Using SIESTA with PBEsol, the density of states near the Fermi level and work function were calculated for 7 films that contain molybdenum, and the results are gathered in the table. All calculations start from structures that had already been relaxed with LDA.

```json
[
  {"crystal": "NiMo2B2(010)", "crystal structure": "Immm", "film": "9.0 Å", "DOS within 0.2 eV of the Fermi level (states/eV per atom)": 0.47, "work function (eV)": 5.068},
  {"crystal": "MoP(10-10)", "crystal structure": "NiAs type", "film": "8.3 Å", "DOS within 0.2 eV of the Fermi level (states/eV per atom)": 0.64, "work function (eV)": 4.800},
  {"crystal": "WMoN2(100)", "crystal structure": "Pnnm", "film": "9.8 Å", "DOS within 0.2 eV of the Fermi level (states/eV per atom)": 0.46, "work function (eV)": 4.374},
  {"crystal": "TiMo(010)", "crystal structure": "Cmmm", "film": "9.2 Å", "DOS within 0.2 eV of the Fermi level (states/eV per atom)": 1.02, "work function (eV)": 4.341},
  {"crystal": "WMo2C3(11-20)", "crystal structure": "P-6m2", "film": "8.6 Å", "DOS within 0.2 eV of the Fermi level (states/eV per atom)": 0.41, "work function (eV)": 4.239},
  {"crystal": "TiMoSi4(110)", "crystal structure": "F222", "film": "4.0 Å", "DOS within 0.2 eV of the Fermi level (states/eV per atom)": 0.59, "work function (eV)": 4.162},
  {"crystal": "Nb2W2Mo(100)", "crystal structure": "C2/m", "film": "12.9 Å", "DOS within 0.2 eV of the Fermi level (states/eV per atom)": 0.61, "work function (eV)": 3.280}
]
```

The density of states near the Fermi level does not follow the work function in any clear way across this set. The work function of WMoN2(100), 4.374 eV, is close to that of TiMo(010), 4.341 eV. Their density of states near the Fermi level values, however, are clearly apart (0.46 states/eV per atom for WMoN2(100) and 1.02 states/eV per atom for TiMo(010)).